### Band gap and mean nearest-neighbour distance of films with (0001) faces that contain lanthanum

The values below are calculated, not measured. They give the band gap and mean nearest-neighbour distance of 9 films with (0001) faces that contain lanthanum, from PBE runs in VASP 6.6.1.

```
crystal          crystal structure                    film  band gap (eV)  mean nearest-neighbour distance (Å)
Ca2La(0001)                      –  9 Å, Ca at the surface            0.0                                3.770
La(0001)                       hcp                  18.2 Å            0.0                                3.646
La3Y(0001)                       –  9 Å, La at the surface            0.0                                3.644
LaY2(0001)                       –   9 Å, Y at the surface            0.0                                3.547
LaSc2(0001)                      –  9 Å, Sc at the surface            0.0                                3.436
La2I3Cl3(0001)                   –   9 Å, I at the surface            2.2                                2.951
La2Br3Cl3(0001)                  –  9 Å, Br at the surface            3.1                                2.877
La2Cl3F3(0001)                   –   9 Å, F at the surface            4.2                                2.601
La2O3(0001)                  P-3m1                  12.4 Å            4.0                                2.437
```

Crystals with a larger mean nearest-neighbour distance mostly have a smaller band gap. There are exceptions. La2O3(0001) and La2Cl3F3(0001) are a counterexample. With 2.601 Å against 2.437 Å, La2Cl3F3(0001) has the larger mean nearest-neighbour distance. But its band gap is larger: 4.2 eV, against 4.0 eV for La2O3(0001). The mean nearest-neighbour distance is largest for Ca2La(0001) (3.770 Å) and smallest for La2O3(0001) (2.437 Å).